Calculations with MACE-MPA-0 in MACE give the formation energy, density and volume per atom of the 11 crystals that contain iron listed here. The mean atomic mass requires no calculation beyond the formula, so it is not a computed result.

```
crystal     structure  mean atomic mass (u)  formation energy (eV/atom)  density (g/cm³)  volume per atom (Å³)
Mn3FeSi4           R3                  41.6                     -0.5086              6.0                  11.6
Ti2MnFe        P4/mmm                  51.6                     -0.3615              6.6                  13.0
TiFeH2           Cmmm                  26.4                     -0.3318              5.9                   7.4
ScFeBC           P4mm                  30.9                     -0.2828              4.8                  10.8
Fe4Ni3PdB8         Cm                  37.0                     -0.2323              7.5                   8.2
Fe3Ni8Pt         Pmmm                  69.3                     -0.1130              9.9                  11.6
FeCoNi2          Pmm2                  58.0                     -0.0550              8.6                  11.2
MnFeNiPd         Pmmm                  69.0                     -0.0422              8.7                  13.2
ZnFe6Si          P2/m                  53.6                     -0.0073              7.5                  11.9
FeCo7            Pmm2                  58.5                      0.0137              8.8                  11.0
FeGe         P6_3/mmc                  64.2                      0.3808              6.1                  17.4
```

- The highest density in the table belongs to Fe3Ni8Pt (9.9 g/cm³), the lowest to ScFeBC (4.8 g/cm³).
- As a rule, the crystals with the higher mean atomic mass are also those whose density is higher.
- The trend does not hold everywhere. Compared with Fe4Ni3PdB8, FeGe has a higher mean atomic mass (64.2 u against 37.0 u), but its density is lower (6.1 g/cm³ against 7.5 g/cm³).
- The lower density of FeGe comes from the room its atoms occupy. Its volume per atom is 17.4 Å³, compared with 8.2 Å³ for Fe4Ni3PdB8, and this more than offsets the heavier atoms, because density is mean atomic mass over volume per atom.
- On average, the density is 8.7 g/cm³ for the 4 crystals that contain nickel and 6.5 g/cm³ for the rest.

Not all of these crystals have necessarily been made. Such calculations cannot tell which can be, and some exist only on paper.